Calculated density and volume per atom for crystals that contain gold

The 13 crystals that contain gold in this table are compared by density and volume per atom. The calculations used PBE and were run in the unnamed code. The mean atomic masses are determined by the formulas, not by the calculations.

| crystal | mean atomic mass (u) | density (g/cm³) | volume per atom (Å³) |
|---|---|---|---|
| Cs4Au (Im-3m) | 145.7 | 3.0 | 80.44 |
| Mg4Au (Cmmm) | 58.8 | 4.3 | 22.65 |
| NaAu (P6/mmm) | 110.0 | 6.1 | 29.83 |
| Al2Au (antifluorite) | 83.6 | 7.5 | 18.55 |
| Au2PtSe4 (P-6m2) | 129.3 | 8.3 | 26.00 |
| CaAu4 (Cmmm) | 165.6 | 8.7 | 31.61 |
| Be2Au (I4_1/amd) | 71.7 | 9.4 | 12.62 |
| AuW2N3 (Immm) | 101.1 | 11.7 | 14.31 |
| CuAu (CsCl type) | 130.3 | 14.4 | 14.98 |
| CdAu2 (P6/mmm) | 168.8 | 14.6 | 19.24 |
| AuW3 (Fm-3m) | 187.1 | 18.8 | 16.51 |
| Au3Ir (Fm-3m) | 195.8 | 19.0 | 17.09 |
| AuIr (NiAs type) | 194.6 | 20.0 | 16.12 |

Of the crystals listed, AuIr has the highest density, 20.0 g/cm³, and Cs4Au has the lowest, 3.0 g/cm³. Crystals with a higher density tend to have a higher mean atomic mass. Compare Be2Au (density 9.4 g/cm³, mean atomic mass 71.7 u) with Cs4Au (density 3.0 g/cm³, mean atomic mass 145.7 u). The density is higher for Be2Au, but the mean atomic mass is lower, contrary to the tendency. Although its atoms are heavier on average, Cs4Au is the less dense of the two. Its atoms take up more room, 80.44 Å³ compared with 12.62 Å³ for Be2Au. Since density is mean atomic mass over volume per atom, this difference in volume decides the result.